The following table contains the distance to the site's neighbours and change in volume per atom of 11 point defects in crystals that contain silver. These values were obtained by calculation with PET-OMAD-S, run in UPET.

| crystal | crystal structure | defect | mean distance to neighbours (Å) | change in volume (%) |
|---|---|---|---|---|
| LiAg3 | P6_3/mmc | 16.7% Zn, +3% biaxial strain in the (0001) plane | 2.845 | −0.29 |
| Ti2Ag | I4/mmm | In-doped, cell of 27 atoms | 2.918 | 1.01 |
| AgAu2Pd | P2/m | 6.25% Mg | 2.824 | −0.11 |
| AgPTeS | Cc | 12.5% As | 2.351 | −2.06 |
| Ag3Au3Sn2 | P-6m2 | 16.7% Bi | 3.033 | 1.35 |
| InAgSe2 | R-3m | 7.14% Bi | 2.939 | 2.04 |
| AlAgAs2P2 | C2 | Se-doped, cell of 24 atoms | 2.623 | 0.54 |
| Ca3Ag3BiP2 | P-6 | Ge-doped, cell of 27 atoms | 2.904 | 0.87 |
| Ag2F | CdI2 type | Cd-doped, cell of 27 atoms | 2.311 | 0.92 |
| Ag | fcc | 3.7% Ba | 3.009 | 5.12 |
| Ag2Au2PdSb | P-4m2 | 25% Cd | 2.834 | 0.99 |

The largest change in volume per atom in the table was that of Ag with 3.7% Ba (5.12 %), and the smallest was that of AgPTeS with 12.5% As (−2.06 %). A larger change in volume per atom was usually found in the crystals whose distance to the site's neighbours was larger. Compared with Cd-doped Ag2F, LiAg3 with 16.7% Zn had a larger distance to the site's neighbours, 2.845 Å against 2.311 Å, and yet a smaller change in volume per atom, −0.29 % against 0.92 %, contrary to the tendency. For the 3 crystals in the table that contain phosphorus, the change in volume per atom averaged −0.22 %. The remaining crystals averaged 1.38 %.